Calculated volume per atom, effective electron mass and density of crystals of space group Pm that contain phosphorus

For this part of the work we calculated the volume per atom, effective electron mass and density of 12 crystals of space group Pm that contain phosphorus, using PBE as implemented in VASP, and the results are collected in the table below. Unlike the other columns, the mean atomic mass was not calculated but taken from the formula of each crystal.

| crystal | mean atomic mass (u) | volume per atom (Å³) | electron mass (mₑ) | density (g/cm³) |
|---|---|---|---|---|
| GaIn5P6 | 69.14 | 25.45 | 0.04 | 4.5 |
| Al4Ga2Sb3As2P | 66.12 | 26.23 | 0.07 | 4.2 |
| Al5GaSb2As3P | 58.66 | 25.16 | 0.11 | 3.9 |
| AlGa2InP4 | 50.64 | 22.18 | 0.12 | 3.8 |
| Al5GaAs5P | 50.85 | 23.10 | 0.33 | 3.7 |
| Al12Sb2As9P | 53.02 | 24.32 | 0.20 | 3.6 |
| Al4SbAs2P | 51.31 | 24.34 | 0.16 | 3.5 |
| Al2Ga2AsP3 | 45.16 | 21.52 | 0.33 | 3.5 |
| K4Si7Sn5P12 | 47.08 | 25.85 | 0.44 | 3.0 |
| Al2GaBP4 | 32.30 | 18.36 | 0.33 | 2.9 |
| Zr2As3PS12 | 45.72 | 28.08 | 0.84 | 2.7 |
| K4Si9Sn3P12 | 40.61 | 25.08 | 0.47 | 2.7 |

The table suggests that a higher density goes, more often than not, with a smaller effective electron mass. This tendency does not hold everywhere. Al5GaAs5P has a higher density than Al4SbAs2P (3.7 g/cm³ against 3.5 g/cm³), yet its effective electron mass of 0.33 mₑ is larger than the 0.16 mₑ of Al4SbAs2P. Of all the entries, Zr2As3PS12 shows the largest effective electron mass, namely 0.84 mₑ, and GaIn5P6 the smallest, namely 0.04 mₑ.